## Effective electron mass, effective hole mass and minimum direct gap of crystals that contain carbon

The 11 crystals that contain carbon in the table below were treated with GLLB-SC in GPAW 26.7.0, and their calculated effective electron mass, effective hole mass and minimum direct gap are listed. All calculations were carried out on structures relaxed beforehand with PBEsol.

| crystal | electron mass (mₑ) | hole mass (mₑ) | minimum direct gap (eV) |
|---|---|---|---|
| BaCO3 (Pnma) | 1.3 | 4.20 | 8.1 |
| NaCNO (R3m) | 0.7 | 2.63 | 8.4 |
| CO2 (C2/c) | 1.1 | 2.08 | 10.9 |
| Sn2CN4 (Aea2) | 0.6 | 1.09 | 3.5 |
| TiSi2C3 (P6_3mc) | 0.9 | 0.76 | 2.2 |
| Si7SnC8 (Pm) | 0.4 | 0.73 | 2.8 |
| Si5SnC6 (P3m1) | 0.4 | 0.63 | 3.2 |
| Si5SnC6 (Pm) | 0.3 | 0.59 | 2.1 |
| Si5SnC6 (Cm) | 0.3 | 0.55 | 2.2 |
| ZrSi2C3 (P6_3mc) | 0.6 | 0.43 | 1.5 |
| BPC2 (P222_1) | 0.4 | 0.33 | 1.2 |

CO2 shows the largest minimum direct gap (10.9 eV) and BPC2 the smallest (1.2 eV). A larger minimum direct gap is, on the whole, accompanied by a larger effective hole mass.

This tendency is not without exceptions. CO2 has a larger minimum direct gap than BaCO3 (10.9 eV against 8.1 eV), yet its effective hole mass is smaller (2.08 mₑ against 4.20 mₑ). Averaged over the 3 crystals that contain oxygen, the minimum direct gap is 9.1 eV. For the other crystals the mean is 2.3 eV.